**Crystals of three elements: estimated Vickers hardness and bulk modulus**

The numbers below are calculated, not measured: estimated Vickers hardness and bulk modulus for 6 crystals of three elements, obtained with PBEsol in Quantum ESPRESSO 7.5.

```
crystal         estimated Vickers hardness (GPa)  bulk modulus (GPa)
GaInN2 (P-4m2)                                11               158.1
Al4As3P (Amm2)                                 6                75.3
Al4PN3 (P-43m)                                12               155.3
Al2PN (Pmn2_1)                                 8               118.9
Al4P3N (Amm2)                                  8                97.7
B3PN2 (I-4m2)                                 38               274.5
```

On the whole, bulk modulus and estimated Vickers hardness rise together here. Where the bulk modulus is higher, the estimated Vickers hardness is usually higher as well. Compare GaInN2 with Al4PN3. Although GaInN2 has the higher bulk modulus, 158.1 GPa against 155.3 GPa, its estimated Vickers hardness of 11 GPa is lower than that of Al4PN3, 12 GPa. If you sort by bulk modulus, B3PN2 comes out on top with 274.5 GPa and Al4As3P at the bottom with 75.3 GPa.